## Calculated mean nearest-neighbour distance and effective electron mass of crystals that contain lead

This table gives calculated mean nearest-neighbour distance and effective electron mass for 6 crystals that contain lead. The method is PBE+rVV10L, and the calculations were done in VASP. The mean atomic mass is given for reference. It is derived from the formula, not computed.

```
crystal           mean nearest-neighbour distance (Å)  mean atomic mass (u)  electron mass (mₑ)
PbTe (rock salt)                               3.2569                 167.4                0.13
Si5PbN8 (F-43m)                                1.8741                  32.8                0.21
Sr2TiPbO6 (P4mm)                               2.1138                  52.6                0.32
CdPbI4 (R-3m)                                  3.1361                 137.9                0.46
HgPbI4 (R-3m)                                  3.1523                 152.6                0.50
ZrPbBr2O2 (P4mm)                               2.5089                  81.7                1.28
```

The mean atomic mass does not follow the effective electron mass in any consistent way here. Among these crystals, ZrPbBr2O2 has the largest effective electron mass (1.28 mₑ) and PbTe the smallest effective electron mass (0.13 mₑ).